Listed here are 13 point defects in crystals that contain tin together with their gap between filled and empty levels and maximum atomic spin moment. All values were obtained from HSEsol calculations carried out in VASP. Before these calculations, all structures had been relaxed using PBEsol.

| crystal | crystal structure | defect | gap between filled and empty levels (eV) | max. spin moment of an atom (μB) |
|---|---|---|---|---|
| SiSn3O8 | Cmmm | N-doped, cell of 24 atoms | 3.0 | 0.626 |
| Mg2GeSnN4 | Pc | 12.5% Cu | 1.9 | 0.656 |
| TiSnO4 | Pmn2_1 | Sn vacancy, cell of 23 atoms | 1.1 | 0.690 |
| SnO2 | I4_1/amd | As-doped, cell of 30 atoms | 1.1 | 0.431 |
| Sn2SeS3 | Imm2 | Fe-doped, cell of 24 atoms | 0.9 | 2.436 |
| Sn3PbO8 | Cmmm | Sn vacancy (site 1 of 2), cell of 23 atoms | 0.6 | 0.708 |
| Sn3Pb5Se8 | P2/m | Se-on-Pb antisite (site 3 of 3), cell of 32 atoms | 0.3 | 0.584 |
| Ba2Sn | Pnma | Cd-doped, cell of 24 atoms | 0.3 | 0.148 |
| SnSiO4 | Cmmm | Sn vacancy, cell of 23 atoms | 0.0 | 0.279 |
| SiGe2Sn3N8 | Pm | Al-doped, cell of 28 atoms | 0.0 | 0.205 |
| GeSn3O8 | Pmmm | Sn vacancy (site 1 of 3), cell of 23 atoms | 0.0 | 0.583 |
| Sn3N4 | Fd-3m | In-doped, cell of 28 atoms | 0.0 | 0.123 |
| KLiSnN2 | P-4m2 | Ga-doped, cell of 30 atoms | 0.0 | 0.163 |

Across the table, the maximum atomic spin moment is usually larger where the gap between filled and empty levels is larger. Against this tendency, the maximum atomic spin moment of N-doped SiSn3O8 is smaller than that of Fe-doped Sn2SeS3, 0.626 μB as opposed to 2.436 μB, even though N-doped SiSn3O8 has the larger gap between filled and empty levels of the two (3.0 eV as opposed to 0.9 eV).